### Crystals that contain silver: calculated formation energy and Drude plasma energy

Here are the formation energy and Drude plasma energy I got for 10 crystals that contain silver. All values were calculated in VASP with r2SCAN.

```
crystal    structure  formation energy (eV/atom)  Drude plasma energy (eV)
Cu2AgPt       I4/mmm                     -0.0651                      6.55
InAgAu2Sb       P3m1                     -0.0529                      6.24
TiAl2Ag         P3m1                     -0.0321                      3.66
InAg2Au         P3m1                     -0.0101                      6.92
Cu2AgAu       I4/mmm                      0.0033                      8.51
TiIn2Ag         P3m1                      0.0959                      3.03
Ag2AuSn        P-6m2                      0.1077                      8.38
Ag2AuSb         P3m1                      0.1636                      8.30
CuAgSn2         P3m1                      0.2747                      8.34
TiTaAg2        P-6m2                      0.2773                      4.45
```

The lowest Drude plasma energy belonged to TiIn2Ag (3.03 eV) and the highest Drude plasma energy to Cu2AgAu (8.51 eV). There was no clear trend between the formation energy and the Drude plasma energy in this set. The 3 crystals that contain titanium had a mean Drude plasma energy of 3.71 eV, against 7.61 eV for the rest. With almost equal formation energy, 0.2747 eV/atom for CuAgSn2 and 0.2773 eV/atom for TiTaAg2, the two still differed clearly in Drude plasma energy, 8.34 eV against 4.45 eV.